Using PET-OMAD-S in UPET, I worked out the maximum shift of a host atom, defect formation energy and outward shift of the neighbours for 11 point defects in crystals that contain scandium, and these calculated values make up the table below.

| crystal | crystal structure | defect | max. shift of a host atom (Å) | defect formation energy (eV) | mean outward shift of neighbours (Å) |
|---|---|---|---|---|---|
| ScInCu2O4 | P-3m1 | Sc-on-In antisite, −1% biaxial strain in the (0001) plane, cell of 32 atoms | 0.1 | -4.8 | -0.050 |
| Sc3In2N5 | C2/m | Sc-on-In antisite, cell of 30 atoms | 0.1 | -4.6 | -0.050 |
| YSc2InN4 | P2/m | Y-on-In antisite, cell of 32 atoms | 0.0 | -4.0 | 0.001 |
| ScBiTe2Se | – | Se-on-Te antisite (next to 2 Bi and 1 Sc), sheet, cell of 20 atoms | 0.1 | -0.4 | -0.026 |
| YScN2 | Cm | Sc-on-Y antisite (site 3 of 3), cell of 36 atoms | 0.1 | -0.4 | -0.065 |
| ScCd3 | P6_3/mmc | Cd-on-Sc antisite, cell of 24 atoms | 0.1 | 0.3 | 0.000 |
| ScAlAsP | Pmn2_1 | As-on-Al antisite, cell of 32 atoms | 0.1 | 1.4 | 0.051 |
| YSc4N5 | Immm | N vacancy (site 3 of 3), cell of 29 atoms | 0.1 | 3.6 | 0.113 |
| Sc5As4Se | I4/m | Sc vacancy (next to 4 As and 2 Se), cell of 29 atoms | 0.1 | 3.8 | -0.004 |
| YSc3B8 | P6/mmm | Sc vacancy, cell of 23 atoms | 0.0 | 5.5 | 0.020 |
| ScHf2C3 | P-3m1 | Sc vacancy, cell of 23 atoms | 0.1 | 8.5 | 0.090 |

Broadly speaking, the outward shift of the neighbours and the defect formation energy rise together, though there are some exceptions. The Y-on-In antisite in YSc2InN4 goes against this. Its outward shift of the neighbours is larger than that of the Sc vacancy in Sc5As4Se (0.001 Å against -0.004 Å), yet its defect formation energy is lower (-4.0 eV against 3.8 eV). Only neutral defects are considered, and their energies assume that atoms are exchanged with the pure elements.